**Crystals that contain sulfur compared by volume per atom and density**

Using the unnamed code and r2SCAN+D3(BJ), the volume per atom and density were calculated for 14 crystals that contain sulfur, as listed in the table below. Unlike the other columns, the mean atomic mass is not computed but simply read off from the formula.

```
crystal     structure  volume per atom (Å³)  density (g/cm³)  mean atomic mass (u)
InBiTe2S          R3m                 29.69            6.835                   122
SiGeS4           Pbcm                 25.07            2.528                    38
LiIn2AgS4         I-4                 23.29            4.213                    59
Ga2SeS          P-6m2                 23.03            4.515                    63
NaBiS2       I4_1/amd                 22.85            5.378                    74
PtSn3S8         P-3m1                 21.85            5.115                    67
ZrTi3Se4S4         Cm                 21.70            4.330                    57
Zr3HfS8         P-4m2                 20.40            4.806                    59
VPtSe3S          P3m1                 20.11            7.088                    86
MoSeS            P3m1                 19.14            5.987                    69
NbMoS4           C2/m                 18.67            4.700                    53
TaReW2S8        P-6m2                 18.29            7.500                    83
LiCuS        P6_3/mmc                 14.16            4.007                    34
ZrSO           P4/nmm                 13.62            5.662                    46
```

Looking at the density, SiGeS4 is at the low end of the table with 2.528 g/cm³ and TaReW2S8 at the high end with 7.500 g/cm³. Crystals with a higher density mostly have a higher mean atomic mass as well. ZrSO and Ga2SeS go against this: ZrSO has a density of 5.662 g/cm³ and Ga2SeS one of 4.515 g/cm³, but the mean atomic mass is 46 u for ZrSO and 63 u for Ga2SeS, so that of ZrSO is lower. The lower density of Ga2SeS comes from the room its atoms take up, 23.03 Å³ per atom against 13.62 Å³ for ZrSO. This outweighs their greater mass, since density is mean atomic mass divided by volume per atom.